**Table of elastic constant C12 and mean nearest-neighbour distance for crystals that contain copper**

Listed here are elastic constant C12 and mean nearest-neighbour distance for 11 crystals that contain copper. The values were obtained from calculations with PET-OMat-S in UPET 0.3.1.

```
crystal       structure  C12 (GPa)  mean nearest-neighbour distance (Å)
TbYZr2Cu4Ru4       P3m1        125                               2.7102
NiCuPdSn          F-43m        150                               2.6764
Al5FeCu4         P4/mmm        113                               2.5386
CuAg2O2            R-3m         95                               2.2188
Li2CoCuO4         I-4m2         87                               1.9482
AlCuPt2          I4/mmm        157                               2.6625
NaLaCu10         P6/mmm         63                               2.5643
Al6CoCu           P-6m2        142                               2.4736
Nb2CoCuSn2         P3m1        119                               2.6287
LiCu2H6            P321         36                               1.7185
AlGaCu             R-3m         64                               2.4939
```

The highest elastic constant C12 in the table is found for AlCuPt2 (157 GPa), the lowest for LiCu2H6 (36 GPa). Crystals with a larger mean nearest-neighbour distance mostly have a higher elastic constant C12 as well. Not all crystals follow this pattern. For NaLaCu10, the mean nearest-neighbour distance is 2.5643 Å and thus larger than the 2.2188 Å of CuAg2O2, while the elastic constant C12 of NaLaCu10 (63 GPa) is lower than that of CuAg2O2 (95 GPa).